Here are 10 films that contain gallium with their ionisation energy, electron affinity, mean nearest-neighbour distance and surface energy, all calculated with LDA in VASP.

```json
[
  {"crystal": "AlGa4As3P2(11-20)", "crystal structure": "R3m", "film": "3.9 Å", "ionisation energy (eV)": 5.6, "electron affinity (eV)": 3.97, "mean nearest-neighbour distance (Å)": 2.327, "surface energy (J/m²)": 0.7},
  {"crystal": "Ga3SbP2(11-20)", "crystal structure": "P3m1", "film": "7.9 Å", "ionisation energy (eV)": 5.1, "electron affinity (eV)": 4.35, "mean nearest-neighbour distance (Å)": 2.367, "surface energy (J/m²)": 0.7},
  {"crystal": "Al2GaInO6(10-10)", "crystal structure": "P-3m1", "film": "10.9 Å", "ionisation energy (eV)": 6.2, "electron affinity (eV)": 4.47, "mean nearest-neighbour distance (Å)": 1.878, "surface energy (J/m²)": 1.4},
  {"crystal": "Sc3Ga2N5(100)", "crystal structure": "C2/m", "film": "3.5 Å", "ionisation energy (eV)": 5.2, "electron affinity (eV)": 4.92, "mean nearest-neighbour distance (Å)": 2.004, "surface energy (J/m²)": 2.0},
  {"crystal": "GaIn2As3(100)", "crystal structure": "I-4m2", "film": "6.2 Å", "ionisation energy (eV)": 5.0, "electron affinity (eV)": 4.92, "mean nearest-neighbour distance (Å)": 2.529, "surface energy (J/m²)": 0.7},
  {"crystal": "La2AlGaO6(11-20)", "crystal structure": "R-3", "film": "10.8 Å", "ionisation energy (eV)": 6.6, "electron affinity (eV)": 3.23, "mean nearest-neighbour distance (Å)": 1.969, "surface energy (J/m²)": 1.4},
  {"crystal": "Li3AlGa2O6(100)", "crystal structure": "C2/m", "film": "8.6 Å", "ionisation energy (eV)": 5.5, "electron affinity (eV)": 3.38, "mean nearest-neighbour distance (Å)": 1.893, "surface energy (J/m²)": 1.9},
  {"crystal": "GaP(10-10)", "crystal structure": "wurtzite", "film": "13.2 Å", "ionisation energy (eV)": 5.3, "electron affinity (eV)": 4.18, "mean nearest-neighbour distance (Å)": 2.303, "surface energy (J/m²)": 0.9},
  {"crystal": "AlGaSbAs(11-20)", "crystal structure": "R3m", "film": "8.3 Å", "ionisation energy (eV)": 5.1, "electron affinity (eV)": 4.35, "mean nearest-neighbour distance (Å)": 2.473, "surface energy (J/m²)": 0.7},
  {"crystal": "Al2Ga2InAs5(010)", "crystal structure": "Imm2", "film": "8.1 Å", "ionisation energy (eV)": 5.2, "electron affinity (eV)": 4.35, "mean nearest-neighbour distance (Å)": 2.440, "surface energy (J/m²)": 0.8}
]
```

Averaged over the crystals that contain arsenic, 4 in all, the surface energy is 0.7 J/m². For the rest it is 1.4 J/m². On the whole, the mean nearest-neighbour distance falls as the surface energy rises: where the surface energy is higher, the mean nearest-neighbour distance tends to be smaller. Sc3Ga2N5(100) and Al2GaInO6(10-10) go against this: Sc3Ga2N5(100) has the higher surface energy (2.0 J/m² against 1.4 J/m²), yet its mean nearest-neighbour distance is larger, 2.004 Å against 1.878 Å.